Point defects in crystals that contain tellurium and their calculated maximum shift of a host atom and outward shift of the neighbours

The following values of maximum shift of a host atom and outward shift of the neighbours were obtained from PBE calculations in VASP for 18 point defects in crystals that contain tellurium.

| crystal | crystal structure | defect | max. shift of a host atom (Å) | mean outward shift of neighbours (Å) |
|---|---|---|---|---|
| Bi3SbTe6 | – | Sb-on-Bi antisite (site 1 of 3), sheet, cell of 20 atoms | 0.08 | -0.056 |
| Bi2Sb2Te3Se3 | – | Te-on-Se antisite (next to 3 Bi and 3 Sb), sheet, cell of 20 atoms | 0.16 | 0.083 |
| Sc2GeTe4 | I-4m2 | Ge-on-Sc antisite (site 2 of 2), cell of 35 atoms | 0.16 | 0.036 |
| Mg4TeSeS2 | P3m1 | Se-on-Te antisite, cell of 32 atoms | 0.17 | -0.146 |
| Ba2TeO | C2/m | Te vacancy, +0.75% biaxial strain in the (11-20) plane, cell of 35 atoms | 0.18 | 0.008 |
| Sn3PbTe4 | Pm-3m | Te vacancy (next to 2 Pb and 4 Sn), cell of 31 atoms | 0.23 | -0.096 |
| CuBiTeO | P4/nmm | O vacancy, cell of 31 atoms | 0.25 | -0.010 |
| Zn2BeTeS2 | Imm2 | Te-on-S antisite (next to 4 Zn), cell of 30 atoms | 0.26 | 0.222 |
| ZnCdHgTe3 | P3m1 | Cd vacancy, cell of 23 atoms | 0.30 | -0.248 |
| Ge2Sb2Te5 | Cm | Ge vacancy (site 1 of 2), cell of 35 atoms | 0.36 | -0.018 |
| SnBiSbTe4 | – | Sn vacancy, sheet, cell of 27 atoms | 0.39 | -0.106 |
| ZnTe | I-4m2 | Te-on-Zn antisite, −1% biaxial strain in the (001) plane, cell of 32 atoms | 0.43 | 0.300 |
| BiSb3Te3S3 | – | Sb-on-S antisite (next to 2 Bi and 1 Sb), sheet, cell of 20 atoms | 0.44 | -0.083 |
| HgCdTe2 | R3m | Hg-on-Te antisite (next to 1 Cd and 3 Hg), cell of 28 atoms | 0.45 | 0.149 |
| Hg3Te2S | P3m1 | Hg-on-S antisite, cell of 24 atoms | 0.60 | 0.281 |
| Cd2TeSe | P3m1 | Se vacancy (site 3 of 3), cell of 35 atoms | 0.86 | 0.022 |
| BiSbTe2Se | – | Sb vacancy (next to 2 Se and 4 Te), sheet, cell of 19 atoms | 1.29 | -0.037 |
| In4TeSeS2 | – | In vacancy (next to 1 In, 1 S and 2 Te), sheet, cell of 31 atoms | 1.39 | -0.492 |

There is no clear tendency linking the outward shift of the neighbours to the maximum shift of a host atom here. The outward shift of the neighbours is largest for the Te-on-Zn antisite in ZnTe, at 0.300 Å, and smallest for the In vacancy in In4TeSeS2, at -0.492 Å.